For 10 crystals that contain germanium we calculated the mean nearest-neighbour distance and density of states near the Fermi level with LDA, using CP2K. The results are collected in the table below.

```
crystal   structure  mean nearest-neighbour distance (Å)  DOS within 0.2 eV of the Fermi level (states/eV per atom)
AlSiGeO6         P2                                1.644                                                      0.726
Si5GeC4        P3m1                                1.918                                                      0.209
Ge5C3          Pmm2                                2.022                                                      0.076
GeO2       fluorite                                2.050                                                      0.083
AlGePbH        P3m1                                2.086                                                      0.127
Ge6SnC         P3m1                                2.263                                                      0.046
SiGe           Iba2                                2.358                                                      0.164
YCo2Ge2      I4/mmm                                2.425                                                      0.624
MoGe        WC type                                2.536                                                      0.362
HgGeSb2         R3m                                2.663                                                      0.314
```

In this table, mean nearest-neighbour distance and density of states near the Fermi level show no clear relation to each other. The highest density of states near the Fermi level in the table belongs to AlSiGeO6, and the lowest density of states near the Fermi level belongs to Ge6SnC.